Listed below are 8 point defects in crystals that contain tellurium with their distance to the site's neighbours and change in volume per atom, each worked out in VASP 6.6.1 with HSE06.

\begin{tabular}{lrrrr}
\hline
crystal & crystal structure & defect & mean distance to neighbours (Å) & change in volume (\%) \\
\hline
Cu2HgSnTe4 & I-42m & 25\% Pb & 3.096 & 11.39 \\
VAg3Te4 & P-43m & Na-doped, cell of 32 atoms & 2.960 & 3.62 \\
BeTe & zinc blende & Si-doped, cell of 54 atoms & 2.726 & 1.84 \\
CuAgHgGeTe4 & I-4 & Na-doped, cell of 40 atoms & 3.007 & 1.44 \\
MgHgTe2 & I-42d & Cl-doped, cell of 40 atoms & 3.117 & 1.14 \\
MgTe & R3m & S-doped, cell of 24 atoms & 2.522 & -3.27 \\
MgCu2GeTe4 & I-42m & 12.5\% As & 2.438 & -3.33 \\
Te & P3\_121 & 11.1\% Be & 2.399 & -4.90 \\
\hline
\end{tabular}

If you sort the crystals by change in volume per atom, the distance to the site's neighbours generally climbs along with it, if not at every single step. Not every crystal fits, though. Na-doped VAg3Te4 has a larger change in volume per atom than Cl-doped MgHgTe2 (3.62 % against 1.14 %), yet a smaller distance to the site's neighbours (2.960 Å against 3.117 Å). Of all the crystals in the table, Cu2HgSnTe4 with 25% Pb has the largest change in volume per atom at 11.39 %, while Te with 11.1% Be has the smallest change in volume per atom at -4.90 %.